## The effective electron masses of crystals that contain gallium

Calculations with r2SCAN in VASP give the effective electron masses of the 14 crystals that contain gallium collected in the table. Before these calculations, the structures were relaxed with PBEsol. The mean atomic mass needs no calculation of this kind, since it follows from the formula alone.

| crystal | mean atomic mass (u) | electron mass (mₑ) |
|---|---|---|
| VGaO4 (Cmmm) | 31 | 0.787 |
| Al2GaBN4 (Pm) | 24 | 0.343 |
| GaInSeS (Pm) | 74 | 0.327 |
| Mg3GaInO6 (R3m) | 32 | 0.320 |
| Sc2GaInO6 (P-3m1) | 37 | 0.314 |
| AlGa2InO6 (R3) | 38 | 0.274 |
| AlGaIn2Se4 (Pm) | 80 | 0.266 |
| YAl2GaN4 (P-42m) | 34 | 0.248 |
| InGaZnO4 (R3m) | 45 | 0.221 |
| GaInO3 (C2/m) | 47 | 0.213 |
| MgGaSe2I (P2/m) | 76 | 0.169 |
| Al2GaIn3N6 (Cm) | 46 | 0.151 |
| GaAlSb2 (Cm) | 85 | 0.094 |
| AlGa2InSb4 (Pmm2) | 96 | 0.043 |

On the whole, the effective electron mass is smaller where the mean atomic mass is higher, though the tendency is not without exceptions. The tendency has exceptions. One is GaInSeS, which has a higher mean atomic mass than YAl2GaN4 (74 u against 34 u) but an effective electron mass of 0.327 mₑ, larger than the 0.248 mₑ of YAl2GaN4. A similar departure is seen with AlGaIn2Se4 and Al2GaIn3N6. The mean atomic mass of AlGaIn2Se4 is higher than that of Al2GaIn3N6, 80 u against 46 u, but its effective electron mass, 0.266 mₑ, is larger than that of Al2GaIn3N6, which is 0.151 mₑ. No crystal in the table exceeds VGaO4 in effective electron mass, which reaches 0.787 mₑ there, and none falls below AlGa2InSb4, at 0.043 mₑ.